### Crystals of space group C2/c: calculated band gaps

Calculated values of band gaps are reported here for 6 crystals of space group C2/c. They were obtained with VASP at the rVV10 level. The mean atomic mass is fixed by the chemical formula and is therefore not a result of the calculations.

```
crystal  mean atomic mass (u)  band gap (eV)
PdSe2O5                    43           0.76
H8C14N                      8           1.43
SnF4                       39           2.70
ZnWO4                      52           3.06
FeC5O5                     18           3.32
CF4                        18           8.98
```

The band gap ranges from 0.76 eV for PdSe2O5 to 8.98 eV for CF4. No clear relation between the mean atomic mass and the band gap is apparent in this table. Of the crystals listed, 3 contain carbon. Their band gap averages 4.58 eV, whereas the remaining crystals average 2.17 eV.